For 7 point defects in crystals that contain oxygen, the substitution energy and gap between filled and empty levels were calculated with PBE+D3(BJ) using GPAW, and the table gives the results.

| crystal | crystal structure | defect | substitution energy (eV) | gap between filled and empty levels (eV) |
|---|---|---|---|---|
| Ge2CO2 | I-4m2 | Cl-doped, −0.5% biaxial strain in the (001) plane, cell of 25 atoms | 2.536 | 0.0 |
| PtO2 | CdI2 type | Br-doped, cell of 27 atoms | 2.024 | 0.0 |
| NiO2 | P-3m1 | Co-doped, −0.5% biaxial strain in the (0001) plane, cell of 27 atoms | -0.417 | 0.1 |
| CdMoTeO6 | P-42_1m | Cu-doped, cell of 36 atoms | 2.368 | 0.4 |
| HfSnO4 | P-3m1 | N-doped, cell of 24 atoms | 4.610 | 0.9 |
| CrO3 | Ama2 | N-doped, cell of 32 atoms | 4.272 | 1.0 |
| SrH4O3 | Pmc2_1 | Ba-doped, cell of 32 atoms | 0.285 | 4.5 |

The gap between filled and empty levels does not follow the substitution energy in any clear way here.